**Calculated net spin moment per atom and formation energy of crystals that contain silicon**

The table lists the net spin moment per atom and formation energy of 8 crystals that contain silicon, as calculated with PBE in GPAW.

<table>
<tr><th>crystal</th><th>net moment per atom (μB)</th><th>formation energy (eV/atom)</th></tr>
<tr><td>CoPd5SiGe2 (Pm)</td><td>0.1</td><td>-0.43</td></tr>
<tr><td>Ga2Fe9Si (I4/mmm)</td><td>1.5</td><td>-0.16</td></tr>
<tr><td>TiCo6SiGe5 (P-6m2)</td><td>0.0</td><td>-0.33</td></tr>
<tr><td>FeSi (rock salt)</td><td>0.7</td><td>0.27</td></tr>
<tr><td>LiFe6SiGe3 (R3m)</td><td>0.9</td><td>-0.19</td></tr>
<tr><td>MnAg2Si (Heusler)</td><td>1.0</td><td>0.29</td></tr>
<tr><td>VFeNiSi (I-4m2)</td><td>0.0</td><td>-0.37</td></tr>
<tr><td>CeTi2Si2Sb (P4mm)</td><td>0.1</td><td>-0.41</td></tr>
</table>

The highest formation energy in the table belongs to MnAg2Si, at 0.29 eV/atom, and the lowest to CoPd5SiGe2, at -0.43 eV/atom. On the whole, a larger net spin moment per atom goes together with a higher formation energy in this table. An exception is found in CoPd5SiGe2 and TiCo6SiGe5: although the net spin moment per atom of CoPd5SiGe2 is larger (0.1 μB against 0.0 μB), its formation energy is lower than that of TiCo6SiGe5 (-0.43 eV/atom against -0.33 eV/atom).